The following data cover 9 point defects in crystals that contain copper. For each, the table gives the substitution energy, change in volume per atom and density of states near the Fermi level, calculated with r2SCAN+SOC in the unnamed plane-wave code.

```
crystal,crystal structure,defect,substitution energy (eV),change in volume (%),DOS within 0.4 eV of the Fermi level (states/eV per atom)
BaCu6As2,P4/mmm,"Ge-doped, cell of 36 atoms",0.875,0.15,0.296
CaCuO2,P4/mmm,"Ga-doped, cell of 32 atoms",-1.658,0.87,0.150
Al3Cu2,P-3m1,"Si-doped, cell of 30 atoms",1.055,-0.27,0.242
TiAlCu2,Heusler,"Cd-doped, cell of 32 atoms",0.962,1.05,0.400
CuPd,CsCl type,"Ag-doped, cell of 32 atoms",0.135,0.43,0.693
CuSn,NiAs type,"Sb-doped, cell of 32 atoms",0.081,0.22,0.312
SrCuO2,P4/mmm,"Ga-doped, cell of 32 atoms",-1.757,0.79,0.153
LaCuO3,R-3c,"Ag-doped, cell of 40 atoms",2.163,2.32,0.243
Cu3Au,Cu3Au type,"Ag-doped, cell of 32 atoms",0.587,-0.04,0.285
```

Among these crystals the substitution energy is highest for Ag-doped LaCuO3 and lowest for Ga-doped SrCuO2, with values of 2.163 eV and -1.757 eV. No clear connection between the substitution energy and the density of states near the Fermi level can be seen in these data. Defect energies in this table are for neutral defects, with atoms exchanged with the pure elements.